Change in volume per atom and maximum gap near the Fermi level for a set of tantalum-doped crystals that contain oxygen

For 13 tantalum-doped crystals that contain oxygen, the table gives the change in volume per atom and maximum gap near the Fermi level. These are calculated values, obtained with PBEsol in the unnamed plane-wave code.

```
crystal     crystal structure                      defect  change in volume (%)  max. gap near the Fermi level (eV)
SrZrO3                   Pnma  Ta-doped, cell of 40 atoms                  -0.7                               3.566
Sr2TiO4                I4/mmm  Ta-doped, cell of 63 atoms                   0.9                               2.158
LuVO4                  I4_1/a  Ta-doped, cell of 24 atoms                   1.6                               2.637
LiNbO3                    R-3  Ta-doped, cell of 40 atoms                   0.1                               3.978
ZrHf3O8                 P-4m2  Ta-doped, cell of 48 atoms                  -0.3                               3.977
LaSbO4                   Pbcn  Ta-doped, cell of 48 atoms                  -0.2                               3.174
Ge2SnO6                    C2  Ta-doped, cell of 36 atoms                   2.7                               2.650
NbVO5                      Cm  Ta-doped, cell of 28 atoms                  -0.3                               1.671
MgHfTiO5                 Amm2  Ta-doped, cell of 48 atoms                  -0.3                               3.103
ZrHfSiGeO8                I-4  Ta-doped, cell of 48 atoms                  -0.5                               3.736
Hf2SiGeO8               I-4m2  Ta-doped, cell of 48 atoms                   1.4                               4.045
BaZrO3                 I4/mcm  Ta-doped, cell of 40 atoms                  -0.7                               3.013
ScVO4                I4_1/amd  Ta-doped, cell of 36 atoms                   1.9                               2.737
```

The change in volume per atom does not appear to depend in any clear way on the maximum gap near the Fermi level for these crystals. With a maximum gap near the Fermi level of 3.977 eV, Ta-doped ZrHf3O8 is close to Ta-doped Hf2SiGeO8 at 4.045 eV. Their changes in volume per atom are not close, though, at -0.3 % and 1.4 %.